The table lists volume per atom and Young's modulus for 14 crystals that contain tantalum. All values were calculated with PBEsol in the unnamed code.

```
crystal,volume per atom (Å³),Young's modulus (GPa)
Ti2TaNbN4 (Cmmm),9.9,463.38
TaMoN2 (Pmma),10.1,480.81
Ta4Cr3RuN4 (I4mm),11.1,454.68
K2TaVO6 (Fm-3m),11.7,287.63
Hf2TaC3 (I4/mmm),11.7,519.33
TaNb3Ga4O16 (I-42m),12.2,136.15
Ta3P2C (R32),14.2,281.30
Ta2CoRu (P4/mmm),14.7,145.62
Ta2Al3Rh (P6_3/mmc),15.1,275.73
TaW7 (P-4m2),16.1,345.15
TaAg4 (I4/m),16.7,110.15
TaNbMo2As8 (Pm),17.1,228.79
LiTaSe3 (R3c),21.3,57.76
TaGaCd2P4 (Pmm2),23.0,49.27
```

As a rule, the entries with a higher Young's modulus are those with a smaller volume per atom. TaW7 and TaNb3Ga4O16 go against this: TaW7 has the higher Young's modulus of the two (345.15 GPa against 136.15 GPa), yet its volume per atom is larger, 16.1 Å³ against 12.2 Å³. A mean volume per atom of 10.4 Å³ holds for the 3 crystals that contain nitrogen, against 15.8 Å³ for the rest. Some of these crystals exist only on paper, and calculations like these cannot show which ones can be made.